Listed below are 15 crystals that contain lead with their bulk modulus and volume per atom, all calculated in VASP with PBEsol.

| crystal | structure | bulk modulus (GPa) | volume per atom (Å³) |
|---|---|---|---|
| Mg2SiPbP4 | I-4 | 63.17 | 23.36 |
| CaPb3S4 | Pm-3m | 60.73 | 24.99 |
| Si2PbN4 | Imma | 220.67 | 10.51 |
| TiPbSeO2 | P4mm | 100.07 | 17.42 |
| BaPbO3 | cubic perovskite | 112.28 | 15.82 |
| LaPbTe2 | P4/mmm | 50.70 | 33.48 |
| SiPbC2 | P3m1 | 144.55 | 14.01 |
| SnPbO3 | R-3 | 39.81 | 16.48 |
| Sc2CoPb | P4/mmm | 75.58 | 19.30 |
| CdPbS2 | C2/m | 67.67 | 22.69 |
| BaZr2PbO6 | Amm2 | 141.59 | 14.60 |
| RuPbO3 | cubic perovskite | 188.90 | 12.13 |
| BaPb2As2 | P-3m1 | 36.85 | 31.64 |
| SiPb2 | fluorite | 47.12 | 28.43 |
| HfTiPb2O6 | Fm-3m | 185.70 | 12.91 |

The largest volume per atom is found for LaPbTe2 and the smallest for Si2PbN4, with 33.48 Å³ and 10.51 Å³. In most cases, a crystal with a larger volume per atom has a lower bulk modulus. Mg2SiPbP4 has a larger volume per atom than SnPbO3 (23.36 Å³ against 16.48 Å³). Its bulk modulus, at 63.17 GPa, is nevertheless higher than the 39.81 GPa of SnPbO3. Crystals that contain oxygen, 6 in number, average 14.89 Å³ in volume per atom. The remaining ones average 23.16 Å³.